This table reports the band gaps of 6 crystals of space group R-3c, calculated with PW91 using VASP 6.6.1. Unlike the other columns, the mean atomic mass comes from the formula alone, not from the calculations.

| crystal | mean atomic mass (u) | band gap (eV) |
|---|---|---|
| ScAlO3 | 23.99 | 3.9 |
| GaF3 | 31.68 | 4.7 |
| Cs4PbBr6 | 110.75 | 3.9 |
| Cs4PbCl6 | 86.50 | 4.3 |
| Al | 26.98 | 0.0 |
| Cs4PbI6 | 136.39 | 3.4 |

Within this set, the band gap does not follow the mean atomic mass in any obvious way.